### Table of volume per atom and band gap for crystals that contain hydrogen

Below are 17 crystals that contain hydrogen. Their volume per atom and band gap come from calculations with r2SCAN in the unnamed plane-wave code. The mean atomic mass follows from the formula alone. It is not a result of the calculations.

```
crystal	structure	mean atomic mass (u)	volume per atom (Å³)	band gap (eV)
LiH	rock salt	4	8.0	3.63
B5H9	I4mm	5	10.0	6.13
LiAlH4	I4_1/a	6	8.9	4.56
AlH2O2	P-3m1	12	8.5	0.00
TiH2	Pn-3m	17	9.8	0.00
TiH2	I4/mmm	17	7.1	0.00
KHF2	I4/mcm	20	13.3	8.00
Ti4H3	P-42m	28	11.1	0.00
Sc8H	I-4m2	40	22.7	0.00
SnH2	cubic Laves	40	11.9	0.00
ZrH	P4_2/mmc	46	13.1	0.00
CsOH	Cmc2_1	50	18.6	4.53
CsHS	I4/m	55	26.3	3.89
Sb2H	R-3m	82	22.9	0.00
ZrReH	P4/nmm	93	13.2	0.00
HgH	R-3m	101	14.2	0.00
HgH	NiAs type	101	14.3	0.00
```

In the table, the volume per atom ranges from 7.1 Å³ for TiH2 (I4/mmm) to 26.3 Å³ for CsHS. So CsHS has the largest volume per atom and TiH2 (I4/mmm) the smallest volume per atom. Crystals with a larger volume per atom mostly have a higher mean atomic mass as well. This is a trend, not a strict rule. Sc8H and ZrReH go against this trend. The volume per atom of Sc8H is larger (22.7 Å³ against 13.2 Å³). But its mean atomic mass is lower (40 u against 93 u). Taking only the 3 crystals that contain titanium, the mean volume per atom is 9.3 Å³. Taking all the others, it is 14.7 Å³.